The table below lists the maximum atomic spin moment and band gap of 10 single layers that contain chlorine, calculated with r2SCAN in GPAW. Before these calculations, the structures were relaxed with PBE.

```
crystal  max. spin moment of an atom (μB)  band gap (eV)
FeCl3                               3.962          1.366
CrCl3                               2.788          2.510
VCl3                                1.904          0.000
Cr2I5Cl                             2.936          1.565
CrI2Cl                              2.917          1.662
MnCl3                               3.811          0.000
FeCl2                               3.530          0.000
Cr2ICl5                             2.819          2.012
VAsCl                               1.061          0.000
TiCl3                               0.786          0.000
```

For the 4 crystals in the table that contain chromium, the mean band gap comes to 1.937 eV. The remaining crystals have a mean of 0.228 eV. In this table, the band gap and the maximum atomic spin moment show no clear relation to each other.